# Calculated ionisation energy, band gap and electron affinity for films with (010) faces

For 6 films with (010) faces, the ionisation energy, band gap and electron affinity were calculated with PBEsol+D3, using SIESTA. The results are given in the following table. Before these calculations, the structures were relaxed with r2SCAN, which is not the method used here.

```
crystal           crystal structure    film  ionisation energy (eV)  band gap (eV)  electron affinity (eV)
Mg3ZnCd2Te6(010)                 Cm   6.8 Å                   5.380            2.1                     3.3
La3SiI5(010)                    P-1   8.7 Å                   4.026            0.6                     3.5
Al2PN(010)                       Cm  10.4 Å                   5.509            2.4                     3.1
LaAsTe(010)                    Pnma   8.3 Å                   4.079            0.7                     3.4
Zn5HgTe6(010)                    Cm   6.5 Å                   5.233            1.7                     3.6
GaIn4Sb3As2(010)                 Cm   6.7 Å                   4.680            0.3                     4.4
```

The data indicate that a smaller band gap is usually found alongside a larger electron affinity. Against the tendency, Zn5HgTe6(010) shows a larger electron affinity than La3SiI5(010) (3.6 eV against 3.5 eV) together with a larger band gap (1.7 eV against 0.6 eV).